Table of work function, band gap, surface energy and mean nearest-neighbour distance for films that contain indium

Listed below are 18 films that contain indium with their work function, band gap, surface energy and mean nearest-neighbour distance, as obtained from PBE calculations in VASP 6.6.1.

\begin{tabular}{lrrrrrr}
\hline
crystal & crystal structure & film & work function (eV) & band gap (eV) & surface energy (J/m²) & mean nearest-neighbour distance (Å) \\
\hline
LiInCdNi(110) & F-43m & 4.5 Å & 3.8 & 0.0 & 0.772 & 2.654 \\
InCd3(10-10) & R-3m & 4.8 Å & 3.9 & 0.0 & 0.394 & 3.067 \\
In4Ni(110) & Ccce & 11.1 Å & 3.9 & 0.0 & 0.568 & 2.592 \\
Al3In(110) & Pmmm & 9.6 Å & 3.9 & 0.0 & 0.489 & 2.863 \\
InCu3O2(100) & P2 & 9.1 Å & 4.0 & 0.0 & 0.401 & 1.933 \\
InAg3(11-20) & P-6m2 & 9.2 Å & 4.0 & 0.0 & 0.541 & 2.859 \\
ZnIn2(101) & I4/mcm & 6.5 Å & 4.0 & 0.0 & 0.441 & 2.872 \\
InAgSn(11-20) & P3m1 & 8.5 Å & 4.1 & 0.0 & 0.305 & 2.920 \\
MgIn2N2(11-20) & R-3m & 6.7 Å & 4.1 & 0.0 & 0.993 & 2.148 \\
In2SbAs(11-20) & R-3m & 6.2 Å & 4.1 & 0.0 & 0.461 & 2.826 \\
InAg(100) & C2/m & 12.0 Å & 4.1 & 0.0 & 0.431 & 2.966 \\
InAu(110) & P4/mmm & 13.4 Å & 4.3 & 0.0 & 0.311 & 2.979 \\
InSb(010) & Pmmn & 9.0 Å & 4.4 & 0.0 & 0.292 & 3.029 \\
InN(110) & rock salt & 8.3 Å & 4.5 & 0.0 & 1.445 & 2.284 \\
YIn2N3(001) & Immm & 14.9 Å & 4.8 & 0.0 & 1.901 & 2.310 \\
InP(110) & rock salt & 7.8 Å & 4.9 & 0.0 & 0.527 & 2.644 \\
ScGaInN3(100) & P2\_1/m & 5.6 Å & 5.0 & 0.0 & 2.126 & 2.023 \\
InCuO2(10-10) & R-3m & 3.9 Å & 5.6 & 0.0 & 1.141 & 1.872 \\
\hline
\end{tabular}

At the upper end of the range of surface energy lies ScGaInN3(100) with 2.126 J/m². At the lower end lies InSb(010) with 0.292 J/m². Crystals with a higher surface energy tend to have a smaller mean nearest-neighbour distance. Against this tendency, the mean nearest-neighbour distance of LiInCdNi(110) (2.654 Å) is larger than that of InCu3O2(100) (1.933 Å), even though the surface energy of LiInCdNi(110) (0.772 J/m²) is higher than that of InCu3O2(100) (0.401 J/m²). A similar surface energy does not imply a similar mean nearest-neighbour distance, as seen for InCd3(10-10) (0.394 J/m², 3.067 Å) and InCu3O2(100) (0.401 J/m², 1.933 Å).